Young's modulus and mean nearest-neighbour distance of crystals of three elements

For 7 crystals of three elements, the Young's modulus and mean nearest-neighbour distance were calculated with SevenNet-0 using SevenNet, and the results are given below.

| crystal | structure | Young's modulus (GPa) | mean nearest-neighbour distance (Å) |
|---|---|---|---|
| Hf2CoCu | P4/mmm | 61.03 | 2.76 |
| Y3NbO7 | Cmmm | 189.72 | 2.12 |
| Sc2GeTe4 | Cccm | 47.44 | 2.92 |
| Fe3Co2Ni7 | P-4m2 | 136.87 | 2.48 |
| Ba3In2Sb4 | C2/m | 20.51 | 3.17 |
| Si3Ge3Sn2 | Pm | 47.16 | 2.48 |
| CoNiSn2 | Pmma | 89.29 | 2.59 |

Of all entries, Ba3In2Sb4 has the largest mean nearest-neighbour distance, at 3.17 Å, and Y3NbO7 the smallest, at 2.12 Å. The mean nearest-neighbour distance and the Young's modulus largely run in opposite directions: the higher the Young's modulus, the smaller the mean nearest-neighbour distance in most cases. Against this tendency, the mean nearest-neighbour distance of Hf2CoCu (2.76 Å) is larger than that of Si3Ge3Sn2 (2.48 Å), even though the Young's modulus of Hf2CoCu (61.03 GPa) is higher than that of Si3Ge3Sn2 (47.16 GPa).